Crystals of space group R3c: mean nearest-neighbour distance, density and lattice parameter c

Listed are 6 crystals of space group R3c with their mean nearest-neighbour distance, density and lattice parameter c, as calculated with revPBE in GPAW.

```
crystal  mean nearest-neighbour distance (Å)  density (g/cm³)  c (Å)
LiNbO3                                  1.93            4.391  14.11
ScAlO3                                  1.94            3.877  13.48
LiTaO3                                  1.97            7.018  14.00
ScGaO3                                  2.01            4.804  14.07
GaInO3                                  2.03            6.579  14.16
ScInO3                                  2.10            5.406  14.71
```

Of the crystals listed, ScInO3 has the largest lattice parameter c (14.71 Å) and ScAlO3 the smallest lattice parameter c (13.48 Å). Crystals with a larger lattice parameter c mostly have a larger mean nearest-neighbour distance. One exception is LiNbO3 compared with LiTaO3: its lattice parameter c is larger (14.11 Å against 14.00 Å), but its mean nearest-neighbour distance is smaller (1.93 Å against 1.97 Å).